Entropy at 298 K and mean nearest-neighbour distance for a set of crystals of two elements

This table gives calculated values of the entropy at 298 K and mean nearest-neighbour distance for 11 crystals of two elements. All values come from PET-OMAD-S calculations run in UPET.

```
crystal	entropy at 298 K (J/(K·mol of atoms))	mean nearest-neighbour distance (Å)
NbC (NiAs type)	16.8	2.2224
HfN (rock salt)	22.3	2.2485
WP (WC type)	24.0	2.4460
AlRu (P2_13)	25.9	2.4589
TaP (I4_1md)	25.2	2.5098
VPt (Pmma)	31.2	2.6497
IrMo (Pmma)	32.2	2.7019
AgIr3 (Cu3Au type)	39.4	2.7441
Nb2Mo (I4/mmm)	31.5	2.7512
ZrPt3 (Cu3Au type)	38.0	2.8247
HfAu (P4/nmm)	42.7	2.8270
```

The mean nearest-neighbour distance and the entropy at 298 K tend to move together in this table, although not every pair of crystals follows the pattern. Not every pair fits. Take TaP (mean nearest-neighbour distance 2.5098 Å, entropy at 298 K 25.2 J/(K·mol of atoms)) and AlRu (mean nearest-neighbour distance 2.4589 Å, entropy at 298 K 25.9 J/(K·mol of atoms)): TaP has the larger mean nearest-neighbour distance, yet its entropy at 298 K is lower. The mean nearest-neighbour distance ranges from 2.2224 Å for NbC to 2.8270 Å for HfAu.